The following table contains density and mean nearest-neighbour distance for 12 crystals that contain aluminium. The values were calculated with VASP 6.6.1 at the PBE level.

```
crystal	density (g/cm³)	mean nearest-neighbour distance (Å)
Zn3AlInPt3 (Amm2)	12.1	2.61
Al4W4Bi3Sb (Imm2)	11.9	2.78
AlRuBi2O6 (R3)	8.9	2.04
AlNi (P4/mmm)	5.9	2.51
Al2In6Te7S (Amm2)	5.4	2.86
YAlPdO4 (I4mm)	5.3	2.01
ScAl2GaN4 (R-3m)	4.9	2.10
Al2In3Sb4P (R3m)	4.8	2.67
MgAlInO4 (R3m)	4.7	1.96
Al2Ni (C2/c)	4.6	2.58
Al2GaSb3 (Cc)	4.5	2.69
Al6As (R-3m)	2.2	2.50
```

Within this set of crystals, the density shows no evident dependence on the mean nearest-neighbour distance. The density is 12.1 g/cm³ for Zn3AlInPt3 and 4.6 g/cm³ for Al2Ni, a clear difference, even though the mean nearest-neighbour distance is almost the same (2.61 Å and 2.58 Å).